A computational survey of surface energy, density of states near the Fermi level and work function in films that contain rhodium

The table gives the surface energy, density of states near the Fermi level and work function of 14 films that contain rhodium, all of which I computed at the PBEsol level using Quantum ESPRESSO.

```
crystal         crystal structure    film  surface energy (J/m²)  DOS within 0.2 eV of the Fermi level (states/eV per atom)  work function (eV)
Li4RhH4(001)                 I4/m   6.1 Å                  0.727                                                       0.18                3.20
Ga2RhRu(110)              Heusler  10.6 Å                  1.915                                                       0.48                4.84
Al2RhRu(110)               P4/mmm  10.5 Å                  2.451                                                       0.60                4.82
RhPb(10-10)                P6/mmm  11.4 Å                  1.242                                                       0.63                4.19
PtRhO4(010)                  Cmmm   6.4 Å                  1.122                                                       0.65                6.60
RhWS2O2(010)                 Cmmm  12.0 Å                  0.741                                                       0.66                5.59
RhO2(100)                  rutile   6.7 Å                  1.756                                                       0.93                6.32
TiRh2W(110)                P4/mmm   5.9 Å                  2.841                                                       0.96                4.46
V2CoRhGe2(100)             Pmn2_1   7.4 Å                  2.224                                                       0.98                4.68
RhRu5(100)                   C2/m  13.1 Å                  2.996                                                       1.23                5.28
RhRu2(001)                   C2/m   6.1 Å                  2.849                                                       1.41                5.02
RhMo(11-20)               WC type   4.1 Å                  2.973                                                       1.51                4.58
RhIr3(010)                   C2/m   4.1 Å                  3.243                                                       1.75                4.86
PdRh(10-11)                  R-3m   4.7 Å                  2.216                                                       1.90                5.23
```

In terms of work function, PtRhO4(010) (6.60 eV) and Li4RhH4(001) (3.20 eV) mark the two ends of the set. The work function does not follow the density of states near the Fermi level in any clear way here. Among the crystals, 3 contain oxygen. Their mean work function is 6.17 eV, compared with 4.65 eV for the others.